**Crystals of space group Cm that contain nitrogen: calculated formation energy, bulk modulus and density**

For 16 crystals of space group Cm that contain nitrogen, the formation energy, bulk modulus and density given below were obtained from SevenNet-0 calculations performed with SevenNet.

| crystal | formation energy (eV/atom) | bulk modulus (GPa) | density (g/cm³) |
|---|---|---|---|
| HfTa4NbN6 | -1.171 | 314.8 | 13.53 |
| HfTa2Nb3N6 | -1.163 | 306.3 | 11.29 |
| Hf3Nb3CrN7 | -1.263 | 284.8 | 10.25 |
| Hf2Ti3NbN6 | -1.668 | 276.8 | 8.83 |
| Zr2HfNb2N5 | -1.458 | 288.8 | 8.70 |
| ZnIn4SnN6 | 0.040 | 120.3 | 6.54 |
| ZnIn4GeN6 | -0.012 | 126.0 | 6.45 |
| TiMoCN | -0.553 | 237.3 | 6.44 |
| AlGa9In2N12 | -0.468 | 170.8 | 5.92 |
| AlIn5As3N3 | -0.058 | 60.6 | 5.79 |
| Y2Sc3InN6 | -1.498 | 175.2 | 5.50 |
| YAlInN3 | -0.910 | 130.7 | 5.11 |
| Al3GaIn2P3N3 | -0.409 | 82.4 | 4.16 |
| Sc2InBN4 | -0.869 | 72.0 | 3.90 |
| Al3Ga2P4N | -0.531 | 89.2 | 3.21 |
| TiSiN2O | -1.751 | 121.4 | 2.97 |

The bulk modulus ranges from 60.6 GPa for AlIn5As3N3 to 314.8 GPa for HfTa4NbN6. For most of the crystals, a higher bulk modulus goes together with a higher density. One departure from the trend involves Y2Sc3InN6 and ZnIn4SnN6: Y2Sc3InN6 has the higher bulk modulus of the two (175.2 GPa versus 120.3 GPa) but the lower density (5.50 g/cm³ versus 6.54 g/cm³). Those 5 crystals that contain hafnium show a mean bulk modulus of 294.3 GPa, whereas the others show 126.0 GPa.